### Point defects in crystals that contain aluminium: density of states near the Fermi level and distance to the site's neighbours

This table gives calculated values of the density of states near the Fermi level and distance to the site's neighbours for 9 point defects in crystals that contain aluminium. The calculations were carried out with r2SCAN in VASP.

```
crystal      crystal structure                      defect  DOS within 0.4 eV of the Fermi level (states/eV per atom)  mean distance to neighbours (Å)
LaAl3Pd2                P6/mmm                    11.1% In                                                       0.46                            2.810
Ti3Al2Mo3C4               P3m1                      25% Sn                                                       0.44                            2.986
Al2Ni                CdI2 type                    12.5% Cd                                                       0.42                            2.649
La3Al11                   Immm                    11.1% Hf                                                       0.37                            3.348
YAl3                Cu3Au type  Pb-doped, cell of 32 atoms                                                       0.31                            3.115
TiAl6Mo                 P4/mmm  Hg-doped, cell of 32 atoms                                                       0.30                            2.831
HfAl3                   I4/mmm                      25% Nb                                                       0.30                            2.852
ZrAl3                   I4/mmm  In-doped, cell of 32 atoms                                                       0.24                            2.983
AlCu                      C2/m                    6.67% Zn                                                       0.21                            2.614
```

The values of density of states near the Fermi level span the interval between AlCu with 6.67% Zn, at 0.21 states/eV per atom, and LaAl3Pd2 with 11.1% In, at 0.46 states/eV per atom. The density of states near the Fermi level does not follow the distance to the site's neighbours in any evident way here. Although LaAl3Pd2 with 11.1% In and Hg-doped TiAl6Mo are almost equal in distance to the site's neighbours, at 2.810 Å and 2.831 Å, their density of states near the Fermi level differs markedly: 0.46 states/eV per atom against 0.30 states/eV per atom.